The table below lists the calculated density and formation energy of 12 crystals that contain selenium. All values were obtained with LDA in VASP 6.6.1.

| crystal | structure | density (g/cm³) | formation energy (eV/atom) |
|---|---|---|---|
| Mg4PbSe5 | Imm2 | 4.236 | -1.0205 |
| Mg4Bi2Se | P4/mmm | 5.211 | -0.2661 |
| In4Se3S | Pm | 5.559 | -0.5040 |
| In4Se3S | P3m1 | 5.579 | -0.5021 |
| Ge2SnTe2Se | P-3m1 | 6.503 | -0.1898 |
| Hf2TiSe3S3 | P3m1 | 6.508 | -1.4293 |
| RbHg2AsSe | I-4m2 | 6.583 | -0.2948 |
| LiBiSe2 | P4mm | 6.595 | -0.6623 |
| GaAuSeS | P3m1 | 6.934 | -0.2600 |
| Zr2HfSe6 | P-3m1 | 6.955 | -1.0395 |
| HgPbTeSe | P3m1 | 7.353 | -0.1152 |
| WSe2 | Pmn2_1 | 9.396 | -0.4945 |

The highest formation energy in the table belongs to HgPbTeSe (-0.1152 eV/atom), and the lowest belongs to Hf2TiSe3S3 (-1.4293 eV/atom). No clear connection between the density and the formation energy emerges from these values. Hf2TiSe3S3 and RbHg2AsSe have nearly the same density (6.508 g/cm³ and 6.583 g/cm³), but their formation energy differs clearly, at -1.4293 eV/atom and -0.2948 eV/atom.